# Volume per atom and Debye temperature calculated for crystals that contain oxygen

I calculated the volume per atom and Debye temperature of 18 crystals that contain oxygen with SG4, using VASP, and collected the results in the following table. The mean atomic mass was not calculated in the runs. It was worked out from the chemical formula.

```
crystal            structure  volume per atom (Å³)  elastic Debye temperature (K)  mean atomic mass (u)
Ba2Cu2O3                C2/m                  20.5                         224.16                 64.25
AlIn3O4                 Amm2                  16.7                         269.69                 54.43
BaZrO3      cubic perovskite                  14.6                         533.41                 55.31
SnO2                I4_1/amd                  13.8                         401.65                 50.24
Ba2ZrTiO6              Fm-3m                  13.5                         565.85                 50.97
ReO3               ReO3 type                  13.4                         594.08                 58.55
SnO2                    Pbca                  12.8                         470.79                 50.24
SnO2                  rutile                  12.2                         516.63                 50.24
Ca2MgO3                P-3m1                  12.2                         687.84                 25.41
BaGeO3      cubic perovskite                  11.9                         582.06                 51.59
TeO3                    R-3c                  11.7                         578.79                 43.90
SrGeO3      cubic perovskite                  11.0                         665.30                 41.65
CaGeO3      cubic perovskite                  10.5                         747.13                 32.14
MgGa2O4               spinel                  10.4                         588.15                 32.54
Mg2AlGa3O8              R-3m                  10.2                         633.33                 29.48
MgAlGaO4                Imma                  10.0                         689.15                 26.43
Mg2Al3GaO8              R-3m                   9.7                         750.86                 23.38
MgAl2O4               spinel                   9.5                         822.70                 20.32
```

MgAl2O4 had the highest Debye temperature of all the crystals, 822.70 K, whereas the Debye temperature of Ba2Cu2O3 was the lowest, 224.16 K. When the crystals were compared, those with a higher Debye temperature mostly had a smaller volume per atom. This did not hold for Ca2MgO3 and MgGa2O4. The Debye temperature of Ca2MgO3 was higher, 687.84 K against 588.15 K, yet its volume per atom was larger, 12.2 Å³ against 10.4 Å³. ReO3 and TeO3 likewise went against the tendency. In our results ReO3 showed the higher Debye temperature (594.08 K versus 578.79 K) together with a larger volume per atom (13.4 Å³ versus 11.7 Å³). The 6 crystals that contain magnesium had a mean Debye temperature of 695.34 K, while the mean for the remaining crystals was 512.46 K. The series CaGeO3 747.13 K, SrGeO3 665.30 K, BaGeO3 582.06 K replaced one element by the member below it in the same group, and each replacement lowered the Debye temperature.